This memo covers 16 crystals that contain copper. Their density, formation energy, entropy at 298 K and Grüneisen parameter come from PET-OMAD-S calculations run in UPET 0.3.1 and are given in the table that follows.

| crystal | structure | density (g/cm³) | formation energy (eV/atom) | entropy at 298 K (J/(K·mol of atoms)) | Grüneisen parameter at 300 K |
|---|---|---|---|---|---|
| AlCuS2 | I-42d | 3.6 | -0.84 | 27 | 0.8 |
| Al2CuRh | P4/mmm | 7.0 | -0.66 | 29 | 2.3 |
| TiAlCuIr | F-43m | 10.0 | -0.66 | 33 | 2.3 |
| Y4CuIr3 | Im-3m | 10.6 | -0.65 | 40 | 1.8 |
| Cu2HgSiS4 | I-42m | 5.4 | -0.45 | 32 | 0.9 |
| Y3Cu2Au | P-3m1 | 7.8 | -0.44 | 45 | 1.6 |
| Sc4Cu3Ag | Im-3m | 5.7 | -0.26 | 38 | 1.7 |
| Mg4Cu4Sn3Sb | P-43m | 5.9 | -0.22 | 35 | 1.8 |
| CuS2 | Pa-3 | 4.6 | -0.20 | 30 | 1.6 |
| CuPt | WC type | 16.0 | -0.14 | 37 | 2.6 |
| Al3Cu | I4/mmm | 4.1 | -0.03 | 32 | 1.5 |
| Cu3Sn | Cu3Au type | 9.3 | 0.01 | 40 | 2.8 |
| Cu3Rh | Cu3Au type | 10.2 | 0.06 | 32 | 2.3 |
| Cu3Ir | Cu3Au type | 13.2 | 0.13 | 34 | 2.3 |
| CuIr3 | Cu3Au type | 19.6 | 0.20 | 38 | 2.7 |
| AlCuRu | half-Heusler | 7.2 | 0.24 | 33 | 2.1 |

Sorting by density and by Grüneisen parameter gives broadly similar orders, since crystals with a higher density tend to have a larger Grüneisen parameter. Y4CuIr3 and Al2CuRh go against this tendency. The density of Y4CuIr3 (10.6 g/cm³) is higher than that of Al2CuRh (7.0 g/cm³), yet its Grüneisen parameter (1.8) is smaller than the Grüneisen parameter of Al2CuRh (2.3). Of the crystals listed, Cu3Sn has the largest Grüneisen parameter (2.8) and AlCuS2 has the smallest Grüneisen parameter (0.8).